Calculations with r2SCAN in VASP were carried out for 12 crystals of space group Ibam that contain oxygen, and the resulting maximum atomic spin moment and band gap on the k-point mesh are collected in the table. Geometries were taken from a previous relaxation with PBE+U. Zero stands for any gap under 0.1 eV.

\begin{tabular}{lrr}
\hline
crystal & max. spin moment of an atom (μB) & gap on the k-point mesh (eV) \\
\hline
K2Tl3FeO4 & 3.88 & 0.6 \\
Rb2Li3CoO4 & 2.88 & 0.7 \\
Rb2CrAg3O4 & 1.85 & 0.0 \\
Cs2Li3MnO4 & 3.54 & 1.5 \\
K2MnO2 & 4.31 & 1.3 \\
Cs2FeAg3O4 & 3.91 & 0.6 \\
Cs2FeO2 & 3.51 & 0.5 \\
Cs2Li3VO4 & 1.74 & 1.1 \\
Cs2Li3FeO4 & 3.90 & 1.8 \\
Rb2Li3VO4 & 1.75 & 1.2 \\
Cs2FeCu3O4 & 3.81 & 0.3 \\
Cs2MnO2 & 4.29 & 1.0 \\
\hline
\end{tabular}

The smallest maximum atomic spin moment is obtained for Cs2Li3VO4 (1.74 μB) and the largest maximum atomic spin moment for K2MnO2 (4.31 μB). No consistent tendency linking band gap on the k-point mesh to maximum atomic spin moment can be made out from these data. When only the 3 crystals that contain rubidium are considered, the mean maximum atomic spin moment is 2.16 μB. The rest average 3.65 μB.